**Summary of density of states near the Fermi level and formation energy in crystals of space group I4mm**

For 6 crystals of space group I4mm, we calculated the density of states near the Fermi level and formation energy with PBE, using GPAW, and collect the results here.

| crystal | DOS within 0.2 eV of the Fermi level (states/eV per atom) | formation energy (eV/atom) |
|---|---|---|
| CsLaIrO4 | 0.689 | -1.617 |
| BaNi2SiPb | 0.657 | -0.314 |
| BaFe2AsP | 0.592 | -0.672 |
| RbLaIrO4 | 0.589 | -1.731 |
| KLaIrO4 | 0.548 | -1.805 |
| NaLaIrO4 | 0.520 | -1.810 |

The highest density of states near the Fermi level in the table belongs to CsLaIrO4 (0.689 states/eV per atom), the lowest to NaLaIrO4 (0.520 states/eV per atom). Crystals with a higher formation energy tend to have a higher density of states near the Fermi level as well. BaNi2SiPb runs against this trend: its formation energy is higher than that of CsLaIrO4 (-0.314 eV/atom against -1.617 eV/atom), yet its density of states near the Fermi level, at 0.657 states/eV per atom, is lower than the 0.689 states/eV per atom of CsLaIrO4.